For this table we took 9 crystals that contain indium and ran WC calculations in FLEUR to get their minimum direct gaps. We did not relax the structures in these runs. That had been done beforehand with PBE+D3(BJ). The mean atomic mass was simply worked out from each formula and was not part of the calculated results.

\begin{tabular}{lrrr}
\hline
crystal & structure & minimum direct gap (eV) & mean atomic mass (u) \\
\hline
InSe & P-6m2 & 0.168 & 96.90 \\
InSe & R3m & 0.184 & 96.90 \\
GaIn3Se3S & P3m1 & 0.301 & 85.39 \\
In4Se3S & P3m1 & 0.405 & 91.03 \\
GaInSeS & R3m & 0.471 & 73.89 \\
Ga3InSe3S & P3m1 & 0.585 & 74.12 \\
InS & P6\_3/mmc & 0.670 & 73.44 \\
GaInS2 & P6\_3mc & 0.858 & 62.17 \\
InAgCl4 & C2/m & 1.775 & 60.75 \\
\hline
\end{tabular}

As a tendency rather than a strict rule, the crystals with the larger minimum direct gaps had the lower mean atomic masses. Take In4Se3S and GaIn3Se3S. In4Se3S had a larger minimum direct gap (0.405 eV vs. 0.301 eV) but a higher mean atomic mass (91.03 u vs. 85.39 u), which went against the trend. The 6 crystals that contain selenium had a mean minimum direct gap of 0.352 eV, compared with 1.101 eV for the others. The largest minimum direct gap in the table belonged to InAgCl4 (1.775 eV), and the smallest minimum direct gap belonged to InSe (P-6m2) (0.168 eV).